## Maximum atomic spin moment and maximum gap near the Fermi level of point defects in crystals that contain silicon

For 9 point defects in crystals that contain silicon I computed the maximum atomic spin moment and maximum gap near the Fermi level with HSE06@PBE in GPAW 26.7.0, and the results are collected in the table below. The geometries used here come from an earlier relaxation with PBE.

\begin{tabular}{lrrrr}
\hline
crystal & crystal structure & defect & max. spin moment of an atom (μB) & max. gap near the Fermi level (eV) \\
\hline
MgSiO3 & R32 & Mg vacancy, cell of 39 atoms & 0.22 & 5.2 \\
SiCO4 & C222\_1 & 12.5\% N & 0.30 & 4.5 \\
Si2N2O & Cmc2\_1 & Cl-doped, cell of 30 atoms & 0.17 & 4.4 \\
Si2GeN4 & Pm & Si vacancy (site 4 of 4), cell of 27 atoms & 0.17 & 2.2 \\
Li4SiGeS6 & Cm & Zn-doped, cell of 36 atoms & 0.16 & 1.9 \\
MgZnSi2N4 & Pc & N vacancy (site 4 of 4), cell of 31 atoms & 0.16 & 1.8 \\
Si4GeSnN8 & Pm & N-on-Si antisite (site 4 of 4), cell of 28 atoms & 0.20 & 1.6 \\
SiS2 & I-42d & 25\% As & 0.29 & 1.2 \\
Si4SnC5 & P3m1 & C interstitial, cell of 31 atoms & 0.24 & 1.2 \\
\hline
\end{tabular}

The mean maximum gap near the Fermi level is 4.7 eV over the 3 crystals that contain oxygen and 1.6 eV over the others. The maximum gap near the Fermi level does not follow the maximum atomic spin moment in any clear way in this set.